# Band gap, ionisation energy and electron affinity of films with (11-20) faces

Here we turn to 10 films with (11-20) faces, whose band gap, ionisation energy and electron affinity were calculated with PBEsol. All calculations were made in CP2K, and the table below sets out the results. The geometry of each crystal comes from an earlier relaxation with r2SCAN, which is a different method from the one used here.

```
crystal             crystal structure    film  band gap (eV)  ionisation energy (eV)  electron affinity (eV)
Li5NCl2(11-20)                   R-3m   5.4 Å          1.738                    3.31                     1.6
BaAgAs(11-20)                P6_3/mmc   9.1 Å          0.417                    3.38                     3.0
HfSiC2(11-20)                     R3m   8.3 Å          0.736                    3.80                     3.1
KLuS2(11-20)                     R-3m   8.0 Å          2.568                    4.62                     2.1
GaInAs2(11-20)                   P3m1  10.4 Å          0.879                    5.01                     4.1
AlGaAsN(11-20)                    R3m   5.4 Å          0.259                    5.04                     4.8
AlAs(11-20)                  wurtzite  18.0 Å          1.449                    5.17                     3.7
Al2PN(11-20)                      R3m   5.2 Å          0.796                    5.33                     4.5
Al2In3As3P2(11-20)                R3m   8.3 Å          1.271                    5.35                     4.1
Ga2BAs3(11-20)                   P3m1   3.9 Å          1.587                    5.41                     3.8
```

The highest ionisation energy in the table belongs to Ga2BAs3(11-20) (5.41 eV), the lowest to Li5NCl2(11-20) (3.31 eV). Crystals with a higher ionisation energy tend to have a larger electron affinity as well, though the rule is not without exceptions. Ga2BAs3(11-20) is an exception: its ionisation energy is higher than that of AlGaAsN(11-20) (5.41 eV against 5.04 eV), yet its electron affinity is smaller, 3.8 eV against 4.8 eV. Another departure concerns AlAs(11-20) and GaInAs2(11-20). Although AlAs(11-20) has the higher ionisation energy of the two, 5.17 eV as opposed to 5.01 eV, it shows the smaller electron affinity: 3.7 eV against 4.1 eV for GaInAs2(11-20). If we separate the 4 crystals that contain aluminium from the rest, the mean ionisation energy is 5.22 eV in the first group and 4.25 eV in the second.